Crystals that contain tungsten: volume per atom, density and formation energy

Tabulated are calculated volume per atom, density and formation energy (r2SCAN, the unnamed code) for 11 crystals that contain tungsten. The mean atomic mass is not a calculated result but follows from the formula.

\begin{tabular}{lrrrr}
\hline
crystal & volume per atom (Å³) & density (g/cm³) & mean atomic mass (u) & formation energy (eV/atom) \\
\hline
Cs2NbW2SbO12 (C2/m) & 15.435 & 6.217 & 57.79 & -2.374 \\
MgCd2WO6 (I4/m) & 11.476 & 7.654 & 52.90 & -2.019 \\
WSnO4 (I4\_1md) & 12.003 & 8.451 & 61.09 & -1.799 \\
WTeO6 (R-3) & 12.162 & 6.954 & 50.93 & -1.601 \\
NbW2CN2 (P-6m2) & 10.450 & 13.258 & 83.44 & -0.656 \\
Ti2TaWN2 (P4mm) & 12.270 & 11.019 & 81.42 & -0.616 \\
W3Mo5N8 (Pm) & 10.028 & 11.832 & 71.46 & -0.414 \\
Pt2W (Cmcm) & 15.209 & 20.890 & 191.33 & -0.343 \\
TaAl6W (Cmmm) & 15.244 & 7.171 & 65.84 & -0.255 \\
W3Mo (Cmmm) & 15.853 & 16.955 & 161.87 & 0.005 \\
RuW (Pmma) & 14.719 & 16.071 & 142.45 & 0.103 \\
\hline
\end{tabular}

Among these crystals, RuW shows the highest formation energy and Cs2NbW2SbO12 the lowest, with 0.103 eV/atom and -2.374 eV/atom. Mean atomic mass and formation energy tend to increase together across the table. NbW2CN2 and TaAl6W run against this trend. The mean atomic mass of NbW2CN2 is higher (83.44 u against 65.84 u), but its formation energy is lower (-0.656 eV/atom against -0.255 eV/atom). Cs2NbW2SbO12 and WTeO6 also deviate, since Cs2NbW2SbO12 has the higher mean atomic mass (57.79 u vs. 50.93 u) but the lower formation energy (-2.374 eV/atom vs. -1.601 eV/atom). Crystals that contain oxygen (4 in total) average -1.948 eV/atom in formation energy, the others -0.311 eV/atom.